Calculations with optB88-vdW in CP2K 2026.2 yield the electron affinity, ionisation energy and band gap of the 8 sheets that contain selenium in the table. The crystal structures had been relaxed beforehand with PBE+D3(BJ).

| crystal | form | electron affinity (eV) | ionisation energy (eV) | band gap (eV) |
|---|---|---|---|---|
| In3Se2S | single layer | 4.74 | 6.3 | 1.603 |
| WMoSe4 | single layer | 3.84 | 5.4 | 1.524 |
| Re3Se4Cl | 2 layers | 5.24 | 6.4 | 1.156 |
| Hf3SeS5 | single layer | 5.29 | 6.4 | 1.069 |
| GaInTeSe | 2 layers | 4.52 | 5.3 | 0.821 |
| ZrHf3Se8 | 2 layers | 5.30 | 5.7 | 0.441 |
| ZrSe3 | single layer | 5.11 | 5.4 | 0.316 |
| PtSe2 | 2 layers | 4.73 | 5.0 | 0.248 |

On the whole, the electron affinity rises with the ionisation energy, though not in every case. A counterexample is WMoSe4, whose ionisation energy of 5.4 eV is higher than the 5.0 eV of PtSe2, while its electron affinity, 3.84 eV, is smaller than the 4.73 eV found for PtSe2. Re3Se4Cl and ZrHf3Se8 form another exception. Although the ionisation energy of Re3Se4Cl is higher (6.4 eV against 5.7 eV), its electron affinity is smaller (5.24 eV against 5.30 eV).